The maximum shift of a host atom and outward shift of the neighbours of silicon vacancies

For 11 silicon vacancies we have calculated the maximum shift of a host atom and outward shift of the neighbours with Tersoff, using LAMMPS, and the results are collected in the following table.

```json
[
  {"crystal": "Si9Ge", "crystal structure": "R3m", "defect": "Si vacancy (site 7 of 9), cell of 39 atoms", "max. shift of a host atom (Å)": 2.53, "mean outward shift of neighbours (Å)": -0.62},
  {"crystal": "Si5Ge3", "crystal structure": "P3m1", "defect": "Si vacancy (site 5 of 5), cell of 31 atoms", "max. shift of a host atom (Å)": 2.52, "mean outward shift of neighbours (Å)": -0.63},
  {"crystal": "Si3Ge2", "crystal structure": "R-3m", "defect": "Si vacancy (site 2 of 3), cell of 29 atoms", "max. shift of a host atom (Å)": 2.43, "mean outward shift of neighbours (Å)": -0.59},
  {"crystal": "Si9C", "crystal structure": "R3m", "defect": "Si vacancy (site 6 of 9), cell of 39 atoms", "max. shift of a host atom (Å)": 0.96, "mean outward shift of neighbours (Å)": -0.28},
  {"crystal": "Si2Ge", "crystal structure": "P3m1", "defect": "Si vacancy (site 4 of 8), cell of 47 atoms", "max. shift of a host atom (Å)": 0.25, "mean outward shift of neighbours (Å)": 0.14},
  {"crystal": "Si5Ge", "crystal structure": "C2/m", "defect": "Si vacancy (site 1 of 3), cell of 35 atoms", "max. shift of a host atom (Å)": 0.24, "mean outward shift of neighbours (Å)": 0.21},
  {"crystal": "Si5Ge7", "crystal structure": "R3", "defect": "Si vacancy (site 3 of 5), cell of 23 atoms", "max. shift of a host atom (Å)": 0.21, "mean outward shift of neighbours (Å)": 0.15},
  {"crystal": "Si15Ge", "crystal structure": "Amm2", "defect": "Si vacancy (site 3 of 8), cell of 31 atoms", "max. shift of a host atom (Å)": 0.21, "mean outward shift of neighbours (Å)": 0.17},
  {"crystal": "SiGe", "crystal structure": "P3m1", "defect": "Si vacancy (site 2 of 4), cell of 31 atoms", "max. shift of a host atom (Å)": 0.19, "mean outward shift of neighbours (Å)": 0.13},
  {"crystal": "SiGe7", "crystal structure": "P-43m", "defect": "Si vacancy, cell of 31 atoms", "max. shift of a host atom (Å)": 0.15, "mean outward shift of neighbours (Å)": 0.15},
  {"crystal": "SiGe3", "crystal structure": "P-4m2", "defect": "Si vacancy, cell of 31 atoms", "max. shift of a host atom (Å)": 0.14, "mean outward shift of neighbours (Å)": 0.14}
]
```

The maximum shift of a host atom is largest for the Si vacancy in Si9Ge, where it reaches 2.53 Å, and smallest for the Si vacancy in SiGe3, where it comes to 0.14 Å. The table suggests that the maximum shift of a host atom generally runs against the outward shift of the neighbours: crystals whose outward shift of the neighbours is larger mostly have a maximum shift of a host atom that is smaller. The tendency does not hold for the Si vacancy in Si5Ge and the Si vacancy in SiGe3. With a larger outward shift of the neighbours (0.21 Å against 0.14 Å), the Si vacancy in Si5Ge still has a larger maximum shift of a host atom (0.24 Å against 0.14 Å).